Below are 12 point defects in crystals that contain sulfur. For each, the table gives distance to the site's neighbours, gap between filled and empty levels and change in volume per atom, calculated with HSE06 in the unnamed plane-wave code.

| crystal | crystal structure | defect | mean distance to neighbours (Å) | gap between filled and empty levels (eV) | change in volume (%) |
|---|---|---|---|---|---|
| MgCd5S6 | P3m1 | Te-doped, cell of 36 atoms | 2.778 | 2.037 | 1.9 |
| Ga2TeS2 | I4_1md | Bi-doped, cell of 40 atoms | 2.712 | 1.568 | 0.1 |
| CdS | wurtzite | Lu-doped, cell of 36 atoms | 2.568 | 0.000 | 1.7 |
| CuInS2 | I-42d | 25% Cd | 2.551 | 0.000 | 6.5 |
| ZnAg2SnS4 | I-42m | Pb-doped, cell of 32 atoms | 2.509 | 0.955 | 0.7 |
| BaLaAlS4 | P2_1/m | Sn-doped, cell of 28 atoms | 2.481 | 0.682 | 2.7 |
| Ag3AsS4 | Pmn2_1 | 25% Bi | 2.462 | 1.026 | 2.5 |
| CdAg2SnSeS3 | Cm | Zn-doped, cell of 32 atoms | 2.417 | 0.000 | -0.3 |
| HgS | zinc blende | N-doped, cell of 32 atoms | 2.183 | 0.000 | -2.9 |
| Cu2ZnSnS4 | I-42m | Si-doped, cell of 32 atoms | 2.165 | 1.485 | -2.4 |
| Ag2HgSiSe2S2 | C2 | Cl-doped, cell of 32 atoms | 2.095 | 0.000 | 3.4 |
| AgCSN | Pnnm | Se-doped, cell of 64 atoms | 1.815 | 3.381 | 0.8 |

Compare change in volume per atom with gap between filled and empty levels. No clear pattern emerges in this table.